For 9 films that contain gallium, the electron affinity, ionisation energy and band gap were calculated with PBE+D3(BJ), using CP2K, and the results are collected in the following table. The geometries were not optimised in this step, having previously been relaxed with PBEsol.

\begin{tabular}{lrrrrr}
\hline
crystal & crystal structure & film & electron affinity (eV) & ionisation energy (eV) & band gap (eV) \\
\hline
GaInO3(0001) & R-3 & 18.8 Å & 4.533 & 6.3 & 1.7 \\
Al2GaInO6(10-10) & P-3m1 & 8.2 Å & 4.448 & 6.2 & 1.7 \\
InGaZnO4(11-20) & R3m & 6.6 Å & 4.744 & 6.4 & 1.6 \\
AlGa3In2N6(10-10) & P31m & 14.8 Å & 4.159 & 5.4 & 1.3 \\
AlGa4P5(100) & I-4m2 & 7.7 Å & 4.187 & 5.4 & 1.2 \\
GaCuSe2(110) & I-42d & 7.9 Å & 3.862 & 5.0 & 1.2 \\
Ga2InAs3(100) & Imm2 & 10.2 Å & 4.051 & 4.8 & 0.8 \\
GaIn2As3(11-20) & P3m1 & 6.3 Å & 4.435 & 4.8 & 0.4 \\
AlGa2As3(010) & Imm2 & 6.0 Å & 4.933 & 5.2 & 0.2 \\
\hline
\end{tabular}

A higher ionisation energy is, for the most part, accompanied by a larger band gap. One departure concerns AlGa2As3(010) and Ga2InAs3(100). With an ionisation energy of 5.2 eV, AlGa2As3(010) exceeds Ga2InAs3(100) (4.8 eV), while its band gap, at 0.2 eV, is smaller than that of Ga2InAs3(100), at 0.8 eV. The mean band gap is 0.5 eV among the 3 crystals that contain arsenic and 1.4 eV among those that do not.